# Calculated band gaps of crystals of three elements

The following table holds the band gaps of 14 crystals of three elements. The values come from calculations in the unnamed code with HSE06. The crystal structures were relaxed beforehand with PBE. The calculations do not determine the mean atomic mass, which the formula gives.

| crystal | structure | mean atomic mass (u) | band gap (eV) |
|---|---|---|---|
| VWS4 | Cmmm | 60.50 | 0.000 |
| ScBiO3 | R3m | 60.39 | 4.220 |
| LiTaO3 | Amm2 | 47.18 | 4.169 |
| MgAg6O4 | P6_3mc | 66.87 | 0.000 |
| WMoO6 | Cmmm | 46.97 | 1.196 |
| ScAlN2 | C2 | 24.99 | 2.144 |
| MgPbS2 | I4/mcm | 73.91 | 0.455 |
| Cs3CoF6 | Fm-3m | 57.17 | 0.000 |
| ZrSi4C5 | R3m | 26.36 | 1.304 |
| ScAlN2 | P3m1 | 24.99 | 4.373 |
| CuAg3O2 | R-3m | 69.86 | 1.252 |
| HfMoN2 | P4/mmm | 75.61 | 0.000 |
| Mg3ZnO4 | Pm-3m | 25.29 | 3.972 |
| HfPdO3 | R-3 | 66.58 | 0.000 |

The mean band gap is 3.579 eV among the 3 crystals that contain scandium and 1.123 eV among the others. In most cases, a larger band gap goes with a lower mean atomic mass. CuAg3O2 and Cs3CoF6 depart from this tendency. The band gap of CuAg3O2 is larger (1.252 eV against 0.000 eV), but its mean atomic mass is higher (69.86 u against 57.17 u).